**Sheets that contain sulfur: energy above the bulk and electron affinity**

This page gathers energy above the bulk and electron affinity for 12 sheets that contain sulfur. None of these numbers are measured. They come from rVV10 calculations run in the unnamed plane-wave code.

```json
[
  {"crystal": "SnS", "form": "single layer", "energy above the bulk (J/m²)": 0.55, "electron affinity (eV)": 3.238},
  {"crystal": "ZrHf2Se4S2", "form": "single layer", "energy above the bulk (J/m²)": 0.37, "electron affinity (eV)": 5.127},
  {"crystal": "V2Pd3S8", "form": "3 layers", "energy above the bulk (J/m²)": 0.47, "electron affinity (eV)": 5.524},
  {"crystal": "GeS", "form": "2 layers", "energy above the bulk (J/m²)": 0.53, "electron affinity (eV)": 3.545},
  {"crystal": "SbS2", "form": "4 layers", "energy above the bulk (J/m²)": 0.59, "electron affinity (eV)": 4.006},
  {"crystal": "Nb2S5", "form": "2 layers", "energy above the bulk (J/m²)": 0.30, "electron affinity (eV)": 5.902},
  {"crystal": "SnS2", "form": "2 layers", "energy above the bulk (J/m²)": 0.36, "electron affinity (eV)": 5.527},
  {"crystal": "PdS2", "form": "2 layers", "energy above the bulk (J/m²)": 0.51, "electron affinity (eV)": 4.719},
  {"crystal": "SiS2", "form": "2 layers", "energy above the bulk (J/m²)": 0.38, "electron affinity (eV)": 5.257},
  {"crystal": "ZrSeS", "form": "single layer", "energy above the bulk (J/m²)": 0.37, "electron affinity (eV)": 5.285},
  {"crystal": "PtGeSe2S2", "form": "2 layers", "energy above the bulk (J/m²)": 0.45, "electron affinity (eV)": 4.961},
  {"crystal": "HfTiSe2S2", "form": "3 layers", "energy above the bulk (J/m²)": 0.42, "electron affinity (eV)": 5.633}
]
```

On the whole, a higher energy above the bulk goes with a smaller electron affinity in this table. Expect some exceptions. The tendency does not hold for V2Pd3S8 and ZrHf2Se4S2. The energy above the bulk of V2Pd3S8 is 0.47 J/m² and that of ZrHf2Se4S2 is 0.37 J/m², but the electron affinity of V2Pd3S8 (5.524 eV) is larger than that of ZrHf2Se4S2 (5.127 eV). Among these crystals, SbS2 has the highest energy above the bulk (0.59 J/m²) and Nb2S5 the lowest (0.30 J/m²).